The table lists the mean nearest-neighbour distance and density of 14 crystals of four elements, calculated with PBE+D3 in VASP 6.6.1. Only the mean atomic mass is not a calculated value. It is derived from the formula.

\begin{tabular}{lrrr}
\hline
crystal & mean nearest-neighbour distance (Å) & density (g/cm³) & mean atomic mass (u) \\
\hline
Hg4Te2SeS (Pmm2) & 2.67 & 7.763 & 146.07 \\
SrPbAsBr (Pmm2) & 2.87 & 4.342 & 112.41 \\
Cd4Te2SeS (Pmm2) & 2.65 & 5.529 & 101.98 \\
In4TeSeS2 (P3m1) & 2.66 & 5.082 & 91.25 \\
Sr6SnPbO2 (P4/mmm) & 2.78 & 5.396 & 88.36 \\
AlIn2SbAs2 (Imm2) & 2.62 & 5.041 & 88.04 \\
AlIn7As6P2 (Pm) & 2.57 & 5.096 & 83.89 \\
Cs2BaPbCl6 (P4/mmm) & 3.11 & 3.445 & 82.30 \\
Zn4Te2SeS (Pmm2) & 2.46 & 5.299 & 78.47 \\
AlGaIn2As4 (P-42m) & 2.53 & 5.022 & 78.25 \\
Mg3Cd3Se5S (P3m1) & 2.56 & 4.343 & 69.76 \\
Na2TlAgO2 (I4mm) & 2.18 & 6.047 & 65.04 \\
Al4TeSe2S (P3m1) & 2.48 & 3.419 & 53.19 \\
LiAlPI (P6\_3mc) & 2.42 & 3.037 & 47.95 \\
\hline
\end{tabular}

The largest mean nearest-neighbour distance in the table belongs to Cs2BaPbCl6 (3.11 Å), the smallest to Na2TlAgO2 (2.18 Å). The mean atomic mass mostly follows the mean nearest-neighbour distance. A crystal whose mean nearest-neighbour distance is larger usually also has a higher mean atomic mass.

An exception appears with Cs2BaPbCl6, whose mean nearest-neighbour distance of 3.11 Å exceeds that of Cd4Te2SeS (2.65 Å). Its mean atomic mass, 82.30 u, is nevertheless lower than that of Cd4Te2SeS, 101.98 u. In the series Zn4Te2SeS 2.46 Å, Cd4Te2SeS 2.65 Å, Hg4Te2SeS 2.67 Å, each step down the group gives a higher mean nearest-neighbour distance. The mean nearest-neighbour distance hardly separates Hg4Te2SeS (2.67 Å) from Cd4Te2SeS (2.65 Å). The mean atomic mass does, at 146.07 u against 101.98 u.